# Crystals of space group Pm-3m that contain tellurium compared by Debye temperature, lattice parameter a, longitudinal speed of sound and Young's modulus

Below are 12 crystals of space group Pm-3m that contain tellurium with their Debye temperature, lattice parameter a, longitudinal speed of sound and Young's modulus, as calculated using VASP with PBEsol.

| crystal | elastic Debye temperature (K) | a (Å) | longitudinal speed of sound (km/s) | Young's modulus (GPa) |
|---|---|---|---|---|
| Zn4TeSe3 | 283 | 5.38 | 4.314 | 91.10 |
| Mg4Te3S | 325 | 5.76 | 4.800 | 88.36 |
| Ge4Te3Se | 301 | 5.83 | 4.327 | 107.47 |
| Ca4TeSe3 | 307 | 6.00 | 4.719 | 77.45 |
| Cd3PbTe4 | 192 | 6.11 | 3.317 | 62.07 |
| SrSn3Te4 | 205 | 6.38 | 3.539 | 60.34 |
| SrCa3Te4 | 237 | 6.39 | 3.946 | 60.04 |
| SnPb3Te4 | 194 | 6.40 | 3.245 | 69.86 |
| Sr4Te3Se | 221 | 6.52 | 3.751 | 57.59 |
| Sr3PbTe4 | 193 | 6.58 | 3.380 | 53.13 |
| BaPb3Te4 | 169 | 6.59 | 3.042 | 52.99 |
| Ba4TeSe3 | 202 | 6.66 | 3.581 | 53.57 |

By and large, lattice parameter a decreases as Young's modulus increases across these crystals. Compare SnPb3Te4 with SrSn3Te4. The Young's modulus of SnPb3Te4 is higher (69.86 GPa against 60.34 GPa), yet its lattice parameter a (6.40 Å) is larger than that of SrSn3Te4 (6.38 Å).

Of the crystals in the table, 4 contain strontium. Their mean Young's modulus is 57.78 GPa, compared with 75.36 GPa for the remainder. The highest Young's modulus in the table belongs to Ge4Te3Se (107.47 GPa), the lowest to BaPb3Te4 (52.99 GPa).